Films with (110) faces that contain carbon, surface energy and mean nearest-neighbour distance

Data: surface energy and mean nearest-neighbour distance of 11 films with (110) faces that contain carbon, each value calculated in UPET with PET-OMat-S.

```json
[
  {"crystal": "ZrTaC2(110)", "crystal structure": "P4/mmm", "film": "6.9 Å", "surface energy (J/m²)": 1.397, "mean nearest-neighbour distance (Å)": 2.24},
  {"crystal": "HfTaC2(110)", "crystal structure": "P4/mmm", "film": "9.0 Å", "surface energy (J/m²)": 1.402, "mean nearest-neighbour distance (Å)": 2.22},
  {"crystal": "HfNbCN(110)", "crystal structure": "P4/mmm", "film": "6.7 Å", "surface energy (J/m²)": 1.233, "mean nearest-neighbour distance (Å)": 2.20},
  {"crystal": "ZrHfCN(110)", "crystal structure": "P4/mmm", "film": "4.6 Å", "surface energy (J/m²)": 1.428, "mean nearest-neighbour distance (Å)": 2.18},
  {"crystal": "Ta2NbC3(110)", "crystal structure": "I4/mmm", "film": "4.5 Å", "surface energy (J/m²)": 1.412, "mean nearest-neighbour distance (Å)": 2.17},
  {"crystal": "Nb2VCN2(110)", "crystal structure": "I4/mmm", "film": "8.6 Å", "surface energy (J/m²)": 1.060, "mean nearest-neighbour distance (Å)": 2.09},
  {"crystal": "TaVC2(110)", "crystal structure": "P4/mmm", "film": "8.7 Å", "surface energy (J/m²)": 1.069, "mean nearest-neighbour distance (Å)": 2.09},
  {"crystal": "ZrVC2(110)", "crystal structure": "P4/mmm", "film": "4.4 Å", "surface energy (J/m²)": 1.120, "mean nearest-neighbour distance (Å)": 2.06},
  {"crystal": "Si2C(110)", "crystal structure": "Imma", "film": "5.1 Å", "surface energy (J/m²)": 0.958, "mean nearest-neighbour distance (Å)": 1.79},
  {"crystal": "Sc2BC2(110)", "crystal structure": "I4/mmm", "film": "9.4 Å", "surface energy (J/m²)": 1.125, "mean nearest-neighbour distance (Å)": 1.78},
  {"crystal": "LaC2(110)", "crystal structure": "I4/mmm", "film": "11.2 Å", "surface energy (J/m²)": 0.497, "mean nearest-neighbour distance (Å)": 1.75}
]
```

Highest value of surface energy: ZrHfCN(110), 1.428 J/m². Lowest value: LaC2(110), 0.497 J/m². In most cases, a crystal whose mean nearest-neighbour distance is larger also has a higher surface energy. ZrTaC2(110) and ZrHfCN(110) run against this tendency. ZrTaC2(110) has the larger mean nearest-neighbour distance, 2.24 Å against 2.18 Å, but its surface energy, 1.397 J/m², is lower than the 1.428 J/m² of ZrHfCN(110). Mean surface energy: 1.354 J/m² for the 3 crystals that contain hafnium, 1.080 J/m² for the rest.